Table of volume per atom and density for crystals of two elements

None of the values in this table are measured. The volume per atom and density of these 18 crystals of two elements come from PBE calculations carried out in the unnamed code. The mean atomic mass in the table is not a calculated result. It follows directly from the chemical formula.

| crystal | structure | volume per atom (Å³) | mean atomic mass (u) | density (g/cm³) |
|---|---|---|---|---|
| CaH8 | Cmm2 | 14.7 | 5.3 | 0.6 |
| CaSe | zinc blende | 35.7 | 59.5 | 2.8 |
| MgC | Cmcm | 10.4 | 18.2 | 2.9 |
| SrCl2 | Imm2 | 29.1 | 52.8 | 3.0 |
| Al3P5 | Pm-3m | 16.1 | 29.5 | 3.0 |
| AlN | Pm-3m | 10.2 | 20.5 | 3.3 |
| NaRu | zinc blende | 28.9 | 62.0 | 3.6 |
| CaSe | CsCl type | 24.3 | 59.5 | 4.1 |
| Ge4P | F-43m | 22.8 | 64.3 | 4.7 |
| WGe5 | F-43m | 31.7 | 91.2 | 4.8 |
| HfSi | zinc blende | 27.8 | 103.3 | 6.2 |
| TaP | zinc blende | 21.6 | 106.0 | 8.1 |
| HgSe2 | R-3m | 24.3 | 119.5 | 8.2 |
| AgW | Fd-3m | 16.9 | 145.9 | 14.4 |
| YW3 | P4/mmm | 18.1 | 160.1 | 14.7 |
| Pt3S | Cu3Au type | 15.7 | 154.3 | 16.3 |
| AuIr | rock salt | 18.6 | 194.6 | 17.4 |
| TaOs | WC type | 16.2 | 185.6 | 19.0 |

You will see that density and mean atomic mass tend to rise together: where the density is higher, the mean atomic mass is mostly higher as well. The tendency does not hold everywhere. Take AlN and CaSe (zinc blende): AlN has the higher density, 3.3 g/cm³ against 2.8 g/cm³, but its mean atomic mass of 20.5 u is lower than the 59.5 u of CaSe (zinc blende). Although the atoms of CaSe (zinc blende) are heavier than those of AlN, CaSe (zinc blende) is the less dense of the two. This comes from the volume per atom: 35.7 Å³ for CaSe (zinc blende) against 10.2 Å³ for AlN. Since density is mass per volume, the larger volume outweighs the larger mass. It helps to group the crystals. Those that contain calcium, 3 in all, have a mean density of 2.5 g/cm³, while the others come to 8.6 g/cm³. Of all the crystals listed, TaOs has the highest density (19.0 g/cm³) and CaH8 the lowest (0.6 g/cm³).